Crystals of three elements: maximum atomic spin moment and band gap

This table brings together 8 crystals of three elements and their maximum atomic spin moment and band gap. The numbers come from PBE+U calculations run in SIESTA 5.4.2. The structures used here come from an earlier relaxation with PBE. Keep in mind that the mean atomic mass column is taken from the formula, not from the calculations.

```
crystal           max. spin moment of an atom (μB)  mean atomic mass (u)  band gap (eV)
V2Cu2O7 (C2/m)                                0.66                  31.0          1.852
K2NiF4 (I4/mmm)                               1.79                  30.4          5.333
TiCoO3 (R-3)                                  2.66                  31.0          2.025
LiCoF4 (P2_1/c)                               3.26                  23.6          1.856
TiMnO3 (R-3)                                  4.49                  30.2          2.537
ZrMnO3 (R-3)                                  4.58                  38.8          3.387
HfMnO3 (R-3)                                  4.60                  56.3          3.713
MnIn2O4 (spinel)                              4.70                  49.8          0.981
```

Of all the crystals in the table, K2NiF4 has the largest band gap at 5.333 eV, while MnIn2O4 has the smallest band gap at 0.981 eV. Knowing the band gap of a crystal here tells you little about its maximum atomic spin moment. TiMnO3 2.537 eV, ZrMnO3 3.387 eV, HfMnO3 3.713 eV: along this series, where one element moves down its group, the band gap rises at every step. Compare V2Cu2O7 with LiCoF4: the band gap is almost equal, 1.852 eV against 1.856 eV, while the maximum atomic spin moment is 0.66 μB against 3.26 μB.